Calculated maximum shift of a host atom, outward shift of the neighbours and defect formation energy for point defects in crystals that contain indium

This table holds the calculated maximum shift of a host atom, outward shift of the neighbours and defect formation energy of 8 point defects in crystals that contain indium. The calculations were done in MACE at the MACE-MPA-0 level.

| crystal | crystal structure | defect | max. shift of a host atom (Å) | mean outward shift of neighbours (Å) | defect formation energy (eV) |
|---|---|---|---|---|---|
| In4SbP3 | Amm2 | In vacancy (next to 3 P and 1 Sb), cell of 31 atoms | 2.42 | -0.633 | 1.65 |
| YSc2InN4 | I-4m2 | Sc-on-In antisite, cell of 32 atoms | 0.09 | -0.066 | -4.41 |
| InNi2AuBi | P3m1 | Bi-on-Ni antisite (next to 3 Au, 3 Bi, 2 In and 3 Ni), cell of 30 atoms | 0.42 | 0.166 | 1.84 |
| InAlN2 | I-42d | In vacancy, cell of 31 atoms | 0.19 | 0.172 | 5.41 |
| Na3InO2 | Pmmm | In vacancy, cell of 23 atoms | 0.41 | 0.216 | 0.44 |
| LuInAu2 | Heusler | Lu-on-Au antisite, cell of 32 atoms | 0.22 | 0.159 | 1.10 |
| InAlSb2 | R3m | Sb-on-Al antisite, cell of 28 atoms | 0.26 | 0.217 | 1.06 |
| La2InNi2 | P4/mbm | Ni vacancy, cell of 29 atoms | 0.15 | 0.043 | 0.49 |

The outward shift of the neighbours is largest for the Sb-on-Al antisite in InAlSb2 (0.217 Å) and smallest for the In vacancy in In4SbP3 (-0.633 Å). If you sort the crystals by maximum shift of a host atom, the outward shift of the neighbours does not rise or fall in any clear pattern. Each defect is neutral, and its energy assumes that atoms are exchanged with the pure elements.